## Crystals that contain bismuth and their calculated maximum zone-centre phonon frequency without LO shift, transverse speed of sound and shear modulus

Table 1 gives calculated values of maximum zone-centre phonon frequency without LO shift, transverse speed of sound and shear modulus for 16 crystals that contain bismuth. The calculations used PBEsol and were run in VASP.

| crystal | structure | max. phonon at Γ, no LO shift (cm⁻¹) | transverse speed of sound (km/s) | shear modulus (GPa) |
|---|---|---|---|---|
| AgBiTe2 | R-3m | 117 | 1.560 | 21 |
| ThBi | NiAs type | 127 | 1.558 | 26 |
| PdBiSe | P2_13 | 181 | 1.773 | 31 |
| In2BiAs | P-4m2 | 190 | 1.639 | 17 |
| LiBiTe2 | R-3m | 200 | 1.732 | 21 |
| GaInBiAs | Pmm2 | 209 | 1.760 | 20 |
| KMgBi | P4/nmm | 249 | 1.720 | 14 |
| NaBiS2 | R-3m | 253 | 2.245 | 26 |
| VFeBi | half-Heusler | 255 | 1.684 | 30 |
| ScAg2BiS4 | P2/m | 271 | 1.746 | 19 |
| Al4Bi2SbAs | P-42m | 335 | 2.293 | 27 |
| NbSiBi | P4/nmm | 364 | 3.043 | 89 |
| CaMg2BiN | P4/mmm | 373 | 3.129 | 54 |
| LiBiF6 | R-3 | 540 | 1.762 | 16 |
| B3BiSbAs | P3m1 | 661 | 3.455 | 84 |
| B6Bi | R-3m | 971 | 4.474 | 122 |

- In most cases, a higher transverse speed of sound goes with a higher maximum zone-centre phonon frequency without LO shift.
- The trend does not hold for PdBiSe relative to VFeBi. The transverse speed of sound is higher for PdBiSe (1.773 km/s) than for VFeBi (1.684 km/s). The maximum zone-centre phonon frequency without LO shift of PdBiSe (181 cm⁻¹) is nonetheless lower than that of VFeBi (255 cm⁻¹).
- At 4.474 km/s, the transverse speed of sound of B6Bi is the highest in the set. At 1.558 km/s, that of ThBi is the lowest.
- With 1.773 km/s and 1.762 km/s, the transverse speeds of sound of PdBiSe and LiBiF6 are close. Their maximum zone-centre phonon frequencies without LO shift of 181 cm⁻¹ and 540 cm⁻¹ are not.